## Calculated values of minimum optical phonon frequency and mean nearest-neighbour distance across crystals that contain germanium

For 13 crystals that contain germanium, we calculated the minimum optical phonon frequency and mean nearest-neighbour distance with PBE, using CP2K, and the results are collected in the table below. No calculation is needed for the mean atomic mass, which follows from the formula of each crystal.

| crystal | min. optical phonon at Γ (cm⁻¹) | mean atomic mass (u) | mean nearest-neighbour distance (Å) |
|---|---|---|---|
| MoSiGe (I4mm) | 185.20 | 65.55 | 2.64 |
| Co2SiGe (P4/mmm) | 141.45 | 54.65 | 2.48 |
| Si3Ge (Pmn2_1) | 98.73 | 39.22 | 2.38 |
| SiGe (R3m) | 88.93 | 50.36 | 2.41 |
| LaIrGe3 (I4mm) | 85.63 | 109.80 | 2.62 |
| SiGe (P-6m2) | 72.59 | 50.36 | 2.40 |
| GeSnO4 (P2_1/c) | 69.51 | 42.56 | 1.96 |
| Ge2Se3S (C2) | 48.48 | 69.04 | 2.34 |
| Ge7Pb (P3m1) | 30.67 | 89.45 | 2.54 |
| Ge2Sn3 (P4/mbm) | 28.19 | 100.28 | 3.06 |
| GeSnPb4 (P3m1) | 19.36 | 170.02 | 2.90 |
| Zr2GeO6 (C222) | −36.36 | 39.01 | 1.85 |
| Ge3C (P2_1/m) | −602.88 | 57.48 | 2.15 |

The data give no clear sign that the mean nearest-neighbour distance depends on the minimum optical phonon frequency in this set. As is customary, imaginary phonon frequencies are reported here as negative values, and a structure that shows one is not stable in the form considered.